### Crystals of two elements: elastic constant C12 and estimated Vickers hardness

The table lists 9 crystals of two elements. For each one it gives the elastic constant C12 and estimated Vickers hardness. All values were calculated with PBEsol in GPAW 26.7.0.

| crystal | C12 (GPa) | estimated Vickers hardness (GPa) |
|---|---|---|
| AlN (wurtzite) | 139.1 | 18 |
| Ge3C5 (P-43m) | 135.0 | 27 |
| Si7C (P-4m2) | 56.0 | 10 |
| Si3Ge5 (P-43m) | 51.6 | 8 |
| AlAs (Pa-3) | 45.6 | 6 |
| InAs (wurtzite) | 42.9 | 4 |
| GaAs (Pa-3) | 42.3 | 6 |
| GeSn (P-3m1) | 38.0 | 3 |
| Si3Ge (P-4m2) | 31.9 | 9 |

The elastic constant C12 spans from 31.9 GPa for Si3Ge to 139.1 GPa for AlN. Crystals with a higher estimated Vickers hardness tend to have a higher elastic constant C12 as well. Compare Si3Ge (estimated Vickers hardness 9 GPa, elastic constant C12 31.9 GPa) with InAs (estimated Vickers hardness 4 GPa, elastic constant C12 42.9 GPa). Si3Ge has the higher estimated Vickers hardness, yet the lower elastic constant C12.